**Computed net spin moment per atom and density of selected crystals that contain nitrogen**

The net spin moment per atom and density of 14 crystals that contain nitrogen were computed with Quantum ESPRESSO, using PBEsol, and are shown in the following table. The mean atomic mass is given by the formula of each crystal and was not computed.

\begin{tabular}{lrrrr}
\hline
crystal & structure & mean atomic mass (u) & net moment per atom (μB) & density (g/cm³) \\
\hline
HfTi2CrN4 & Pmmm & 47.8 & 0.221 & 8.2 \\
Cr4AlN3 & P6\_3/mmc & 34.6 & 0.779 & 6.0 \\
TiCrCN & Cm & 31.5 & 0.000 & 5.8 \\
TiCrCN & P4/mmm & 31.5 & 0.529 & 5.7 \\
MnN & wurtzite & 34.5 & 0.624 & 6.0 \\
Mn3NiN & P-4m2 & 47.5 & 0.000 & 7.5 \\
MnCrN2F2 & Cmm2 & 28.8 & 0.833 & 4.5 \\
TaCrCN & R3m & 64.7 & 0.491 & 11.0 \\
MnN2O6 & Pa-3 & 19.9 & 0.556 & 2.7 \\
FeCN2 & P-6m2 & 24.0 & 0.000 & 4.1 \\
SrCoNO2 & P4/mmm & 38.5 & 0.071 & 5.9 \\
Ti2CrN3 & P-3m1 & 31.6 & 0.323 & 5.8 \\
FeN & I4/mmm & 34.9 & 0.000 & 7.2 \\
Mn9Cu3C2N & P-3m1 & 48.2 & 1.300 & 7.5 \\
\hline
\end{tabular}

We see no clear connection between the density and the net spin moment per atom of these crystals. Cr4AlN3 and SrCoNO2 have nearly the same density (6.0 g/cm³ and 5.9 g/cm³) but clearly different net spin moment per atom (0.779 μB and 0.071 μB).